The table covers 12 crystals that contain aluminium. Its columns give the band gaps, computed with LDA in GPAW. Before these calculations, each crystal structure had been relaxed with HSE06. The mean atomic mass is not a calculated result. It follows directly from the formula.

```
crystal        structure  mean atomic mass (u)  band gap (eV)
Al2O3               R-3c                 20.39           6.23
AlB2SbP2            P3m1                 38.72           0.33
AlWO4               C2/m                 45.80           1.04
Al5Ga3As4P4           Cm                 47.98           0.39
Al2B4Sb2As3P          Cm                 49.71           0.46
AlGaAg2S4            I-4                 55.09           1.31
Al4Sb2AsP             Cm                 57.17           0.84
NbAlPb2O6          Fm-3m                 63.03           2.51
Sc3AlGa4As8           Pm                 65.01           0.60
Al3Ga3Sb2As3P         Cm                 65.78           0.79
SrAlGaSe4         P4/nbm                 71.46           1.69
Al2CuAuSe4           I-4                 78.80           0.47
```

Of all the crystals here, Al2O3 has the largest band gap: 6.23 eV. At the other end sits AlB2SbP2, with 0.33 eV. Sorting by band gap does not sort by mean atomic mass. In this set they seem unrelated.

With LDA, calculated band gaps tend to fall below measured values. Not all of these crystals are known to be makeable. Some exist only on paper, and these calculations do not settle the matter.